Here are calculated values for 6 crystals of space group P4/mmm that contain selenium, covering lattice parameter a and formation energy, obtained with AM05 using SIESTA. Unlike the other columns, the mean atomic mass is simply worked out from the formula.

| crystal | a (Å) | mean atomic mass (u) | formation energy (eV/atom) |
|---|---|---|---|
| Pb2SeS | 4.29 | 131 | -0.6051 |
| Pt2SeS | 3.62 | 125 | 0.1078 |
| Na4SeS | 4.73 | 34 | -1.0844 |
| Mg3ZnSe4 | 3.85 | 57 | -1.0377 |
| Pt2SeO | 3.53 | 121 | 0.5332 |
| LiInSe | 3.73 | 67 | -0.5073 |

There is a general tendency for the lattice parameter a to be smaller where the formation energy is higher, with some exceptions. One pair that goes against the trend is Pb2SeS and Mg3ZnSe4. The formation energy is -0.6051 eV/atom for Pb2SeS and -1.0377 eV/atom for Mg3ZnSe4, while the lattice parameter a is 4.29 Å and 3.85 Å, so the lattice parameter a of Pb2SeS is larger despite its higher formation energy. Pt2SeO has the highest formation energy in the table at 0.5332 eV/atom, while Na4SeS has the lowest at -1.0844 eV/atom.